Computed substitution energy and change in volume per atom of selenium-doped crystals

For each of 18 selenium-doped crystals, the table gives the substitution energy and change in volume per atom as calculated with SevenNet-0 in SevenNet.

```
crystal     crystal structure                      defect  substitution energy (eV)  change in volume (%)
Si3N4                   I-43d  Se-doped, cell of 28 atoms                       5.2                 6.345
InN                 rock salt  Se-doped, cell of 32 atoms                       1.9                 6.150
KNbO3                    P4mm  Se-doped, cell of 40 atoms                       4.3                 5.594
NbO                     Pm-3m  Se-doped, cell of 24 atoms                       4.9                 5.006
HfTiN2                 P4/mmm  Se-doped, cell of 32 atoms                       3.8                 4.367
ZrTiCN                    R3m  Se-doped, cell of 28 atoms                       2.8                 4.267
ZrHf2TiN4              I4/mmm  Se-doped, cell of 32 atoms                       4.0                 4.076
TiTaCN                    R3m  Se-doped, cell of 28 atoms                       2.0                 3.757
Hf3O                     R-3c  Se-doped, cell of 32 atoms                       4.1                 3.257
WP                     I4_1md  Se-doped, cell of 36 atoms                       0.7                 2.520
AlIn4Sb3N2                R3m  Se-doped, cell of 30 atoms                      −1.5                 2.226
ZnS                       R3m  Se-doped, cell of 30 atoms                       3.0                 1.957
SiC                    P6_3mc  Se-doped, cell of 32 atoms                       3.7                 1.186
ZrSn3S8                  R-3m  Se-doped, cell of 24 atoms                       0.0                 0.907
KS                      P-62m  Se-doped, cell of 36 atoms                       0.0                 0.726
InAs              zinc blende  Se-doped, cell of 32 atoms                      −0.4                 0.667
Al4SbAs2P               P-42m  Se-doped, cell of 64 atoms                      −0.2                 0.344
Ga3SbAsP                 P3m1  Se-doped, cell of 24 atoms                      −1.1                −1.730
```

Where the change in volume per atom is larger, the substitution energy is mostly higher too. An exception to this is Se-doped InN. Its change in volume per atom (6.150 %) is larger than that of Se-doped Hf3O (3.257 %), yet its substitution energy (1.9 eV) is lower than the 4.1 eV of Se-doped Hf3O.

At the top of the substitution energy range is Se-doped Si3N4 with 5.2 eV, and at the bottom is Se-doped AlIn4Sb3N2 with −1.5 eV. For the crystals that contain antimony, 3 in all, the mean substitution energy comes to −0.9 eV, against 2.7 eV for the remaining ones. I treat the defects as neutral and give their energies for atoms exchanged with the pure elements.